# Calculated volume per atom and formation energy for crystals of space group Cmcm

For 12 crystals of space group Cmcm, the volume per atom and formation energy were computed at the PBE+D3(BJ) level with the unnamed plane-wave code. The values are given in the table.

| crystal | volume per atom (Å³) | formation energy (eV/atom) |
|---|---|---|
| AgO2 | 12.022 | 0.39 |
| SnTe5 | 31.862 | 0.05 |
| CuO2 | 9.665 | -0.01 |
| VBiSe4 | 28.360 | -0.26 |
| HfTe5 | 32.119 | -0.41 |
| NiO2 | 9.317 | -0.50 |
| ZrP5 | 16.207 | -0.50 |
| Ta2PdSe5 | 22.095 | -0.67 |
| NbCl5 | 25.889 | -0.94 |
| ZrI5 | 36.675 | -0.95 |
| NbW3S8 | 17.633 | -1.01 |
| LiHO | 7.420 | -1.55 |

No clear relation between the formation energy and the volume per atom was found in this table. Grouping the crystals showed a mean volume per atom of 9.606 Å³ for the 4 that contain oxygen, against 26.355 Å³ for all others.